### Table of defect formation energy, maximum shift of a host atom, outward shift of the neighbours and gap between filled and empty levels for point defects in crystals that contain selenium

In the table, 9 point defects in crystals that contain selenium are given with their defect formation energy, maximum shift of a host atom, outward shift of the neighbours and gap between filled and empty levels, which were obtained from PBE+D3(BJ) calculations in VASP.

```
crystal       crystal structure                                                       defect  defect formation energy (eV)  max. shift of a host atom (Å)  mean outward shift of neighbours (Å)  gap between filled and empty levels (eV)
Ga2In2Se3S                 P3m1                           Se-on-S antisite, cell of 32 atoms                           0.2                          0.045                                   0.0                                     0.529
W2Mo2TeSe7                 P3m1                    W vacancy (site 2 of 2), cell of 35 atoms                           4.8                          0.059                                   0.0                                     0.000
Bi2Sb2Te3Se3                R3m  Sb-on-Bi antisite (next to 3 Se and 3 Te), cell of 30 atoms                           0.3                          0.073                                  -0.1                                     0.235
Mo2TeSeS2                  P3m1          Mo vacancy (next to 3 S and 3 Te), cell of 23 atoms                           3.9                          0.154                                  -0.1                                     0.000
In4TeSeS2                  P3m1                          In-on-Se antisite, cell of 32 atoms                           2.6                          0.178                                  -0.1                                     0.000
In4TeSe2S                  P3m1                   Se vacancy (site 1 of 2), cell of 31 atoms                           2.4                          0.267                                  -0.3                                     0.299
Sb2TeSeS                    R3m                                 Se vacancy, cell of 34 atoms                           1.8                          0.327                                  -0.2                                     0.068
BiSb3Te4Se2                  Cm                   Te vacancy (site 1 of 4), cell of 29 atoms                           1.5                          0.339                                  -0.2                                     0.207
Sb2Te2Se                     P1            Se-on-Sb antisite (site 1 of 4), cell of 30 atoms                           1.1                          0.357                                   0.1                                     0.000
```

When the crystals are compared by defect formation energy, those with the higher values are mostly found to have a smaller gap between filled and empty levels. An exception is found for the Se vacancy in In4TeSe2S and the Se-on-Sb antisite in Sb2Te2Se: the defect formation energy of the Se vacancy in In4TeSe2S is higher (2.4 eV against 1.1 eV), yet its gap between filled and empty levels is larger (0.299 eV against 0.000 eV). Only neutral defects are considered, and atoms are taken to be exchanged with the pure elements in the energies given.